For 9 crystals that contain silicon, the table shows the formation energies. These were obtained from PBEsol calculations in GPAW 26.7.0. The column with the mean atomic mass is not a computed result. It is derived from the formula.

| crystal | structure | formation energy (eV/atom) | mean atomic mass (u) |
|---|---|---|---|
| Co2Ag2Si3Ge | Pm | -0.161 | 61.31 |
| MoSiGe | P3_212 | -0.366 | 65.55 |
| HfV3Si8 | Amm2 | -0.418 | 46.33 |
| CoIr2RuSi8 | Cmmm | -0.472 | 64.09 |
| Co2IrRuSi8 | Cmmm | -0.489 | 52.99 |
| ScZnSi | P-6m2 | -0.578 | 46.14 |
| Ti5Ni3Si8 | Pm | -0.628 | 40.01 |
| MgZnSi2S6 | P1 | -0.790 | 33.82 |
| Si3GeO8 | P3m1 | -2.415 | 23.74 |

The table shows a link between the two properties. A higher formation energy mostly comes with a higher mean atomic mass. Co2Ag2Si3Ge and MoSiGe go against this tendency. The formation energy of Co2Ag2Si3Ge is higher, -0.161 eV/atom against -0.366 eV/atom. Yet its mean atomic mass is lower, 61.31 u against 65.55 u. The formation energy of Co2Ag2Si3Ge is -0.161 eV/atom, the highest in the table. The formation energy of Si3GeO8 is -2.415 eV/atom, the lowest.